Crystals that contain antimony: Poisson's ratio, volume per atom and formation energy

For 9 crystals that contain antimony, the Poisson's ratio, volume per atom and formation energy were calculated with PET-MAD-S 1.6. The calculations were run in UPET, and the results are collected in the table below.

```
crystal              Poisson's ratio  volume per atom (Å³)  formation energy (eV/atom)
Al3Ga3SbAs3P2 (Cm)            0.2499                 22.97                      -0.479
AlGa2SbP2 (Cm)                0.2520                 22.89                      -0.433
AlGa3BiSb3 (Pmm2)             0.2571                 29.80                      -0.177
Zn3Sb2S2Cl8 (C2/m)            0.2663                 24.24                      -0.982
Al2GaSbN2 (Cm)                0.2680                 14.67                      -0.552
GaInSb2 (Ima2)                0.2721                 31.97                      -0.216
Al3In3Sb5As (P3m1)            0.2868                 31.00                      -0.249
GaInTlSb3 (Imm2)              0.2927                 33.71                      -0.115
Al2GaCd3Sb3Te3 (Cm)           0.2959                 32.06                      -0.395
```

Where the volume per atom is larger, the Poisson's ratio is mostly higher too. The tendency does not hold for Al3Ga3SbAs3P2 and Al2GaSbN2. Of the two, Al3Ga3SbAs3P2 has the larger volume per atom, at 22.97 Å³ compared with 14.67 Å³. Its Poisson's ratio, however, is lower: 0.2499 compared with 0.2680. The mean Poisson's ratio is 0.2839 for the 3 crystals that contain indium. It is 0.2649 for all other crystals in the table.